A table of c-axis lattice thermal conductivity at 300 K and effective hole mass for crystals of two elements

We begin with a table of 9 crystals of two elements and their c-axis lattice thermal conductivity at 300 K and effective hole mass. The values come from calculations with PBEsol, carried out in VASP 6.6.1.

```
crystal  structure  c-axis lattice thermal conductivity at 300 K (W/(m K))  hole mass (mₑ)
SiC3         P-4m2                                                  220.83             0.4
B6P           R-3m                                                  176.68             0.7
AlP       wurtzite                                                   73.46             0.4
PtS       P4_2/mmc                                                   56.03             0.3
InP       wurtzite                                                   56.02             0.1
Si7Ge        P-4m2                                                   39.36             0.2
CrSi2       P6_422                                                   30.22             1.1
CaSe      P6_3/mmc                                                   19.15             0.4
Al2Se3        R-3c                                                    7.50             0.5
```

The c-axis lattice thermal conductivity at 300 K ranges from 7.50 W/(m K) for Al2Se3 to 220.83 W/(m K) for SiC3. In this table the c-axis lattice thermal conductivity at 300 K and the effective hole mass show no clear relation to each other.